For 7 crystals of space group F-43m we calculated the density, mean nearest-neighbour distance and formation energy with r2SCAN, using VASP. The results are collected in the table below. Note for newcomers: the mean atomic mass column comes from the chemical formula, not from the calculations.

| crystal | density (g/cm³) | mean nearest-neighbour distance (Å) | formation energy (eV/atom) | mean atomic mass (u) |
|---|---|---|---|---|
| Fe2CoSi | 7.7 | 2.41 | -0.330 | 50 |
| BaSrZrSnO6 | 6.2 | 2.23 | -3.080 | 53 |
| BaSrTiSnO6 | 6.2 | 2.15 | -2.981 | 49 |
| Mg2InTl | 6.2 | 3.18 | 0.061 | 92 |
| Li2InAg | 5.6 | 2.84 | -0.330 | 59 |
| MgIn2N2F2 | 5.2 | 2.08 | -1.120 | 46 |
| MgZnAl4O8 | 4.1 | 1.92 | -3.137 | 23 |

Of the crystals listed, Mg2InTl has the largest mean nearest-neighbour distance (3.18 Å) and MgZnAl4O8 has the smallest mean nearest-neighbour distance (1.92 Å). Sorting by mean atomic mass and by mean nearest-neighbour distance gives broadly similar orders, since crystals with a higher mean atomic mass tend to have a larger mean nearest-neighbour distance. BaSrZrSnO6 and Fe2CoSi go against this tendency. The mean atomic mass of BaSrZrSnO6 (53 u) is higher than that of Fe2CoSi (50 u), yet its mean nearest-neighbour distance (2.23 Å) is smaller than the mean nearest-neighbour distance of Fe2CoSi (2.41 Å).